Calculated values: volume per atom and density of crystals that contain cobalt

This table covers 9 crystals that contain cobalt. Their volume per atom and density were obtained from calculations with PET-MAD-S 1.6 in UPET 0.3.1. Unlike the other columns, the mean atomic mass derives from the formula rather than from the calculations.

| crystal | structure | mean atomic mass (u) | volume per atom (Å³) | density (g/cm³) |
|---|---|---|---|---|
| CoNiSi4 | R-3m | 38.33 | 12.645 | 5.033 |
| TaCo6W | P-6m2 | 89.80 | 11.415 | 13.063 |
| Co3NiSi8 | Pm-3m | 38.35 | 12.538 | 5.079 |
| CoAuSn2 | P3m1 | 123.33 | 19.475 | 10.516 |
| CoNiSiGe | Pmc2_1 | 54.59 | 12.343 | 7.343 |
| Co3Si | P6_3/mmc | 51.22 | 10.118 | 8.407 |
| CoNiGe2 | Pmc2_1 | 65.72 | 13.056 | 8.359 |
| VCoB2 | I-4m2 | 32.87 | 8.261 | 6.608 |
| YHfCoNi | Pmc2_1 | 96.26 | 17.581 | 9.091 |

A higher mean atomic mass tends to go with a larger volume per atom, although not in every case. Take TaCo6W and CoNiSi4. The mean atomic mass of TaCo6W is higher, 89.80 u against 38.33 u, but its volume per atom, 11.415 Å³, is smaller than that of CoNiSi4, 12.645 Å³. The volume per atom is largest for CoAuSn2, with 19.475 Å³, and smallest for VCoB2, with 8.261 Å³.